The table below lists the change in volume per atom and distance to the site's neighbours of 16 point defects in crystals that contain germanium, as calculated with PET-OMat-S in UPET 0.3.1.

\begin{tabular}{lrrrr}
\hline
crystal & crystal structure & defect & change in volume (\%) & mean distance to neighbours (Å) \\
\hline
In2Ge2O7 & C2/m & 4.76\% N & 0.10 & 1.8266 \\
Mg2SiGeO6 & R3 & Fe-doped, cell of 40 atoms & 0.83 & 1.9866 \\
CaGe2O5 & P-1 & Ga-doped, cell of 32 atoms & 1.53 & 2.0056 \\
GeN2 & Pa-3 & As-doped, cell of 24 atoms & 0.90 & 2.0485 \\
Mg2TiGeO6 & R3 & Cu-doped, cell of 40 atoms & 0.05 & 2.1501 \\
Si3Ge5 & R3m & Mn-doped, cell of 32 atoms & 0.24 & 2.4107 \\
Si5Ge6Pb & P3m1 & 5\% Ga & 0.35 & 2.4558 \\
KNaAl2Ge2 & P4mm & 25\% Si & -1.23 & 2.5784 \\
Ti2SiGe & P-6m2 & 25\% As & -0.07 & 2.6107 \\
W3Si5Ge & Cm & Al-doped, cell of 27 atoms & 0.54 & 2.6659 \\
Ge & P6\_3/mmc & Sb-doped, cell of 32 atoms & 1.92 & 2.6728 \\
SiGe11 & P3m1 & Sb-doped, cell of 48 atoms & 1.71 & 2.6748 \\
Ti5Ge3 & P6\_3/mcm & Mg-doped, cell of 32 atoms & 0.80 & 2.7057 \\
Pt3Ge2 & Cmcm & 8.33\% Bi & 2.62 & 2.7671 \\
GeSn & Pmma & 25\% In & -0.92 & 2.7671 \\
GeSnSb2 & R3m & 25\% Se & -2.41 & 2.7772 \\
\hline
\end{tabular}

At the upper end of the range, Pt3Ge2 with 8.33% Bi reaches a change in volume per atom of 2.62 %. At the lower end stands GeSnSb2 with 25% Se, with −2.41 %. A comparison of change in volume per atom and distance to the site's neighbours across the table reveals no clear trend.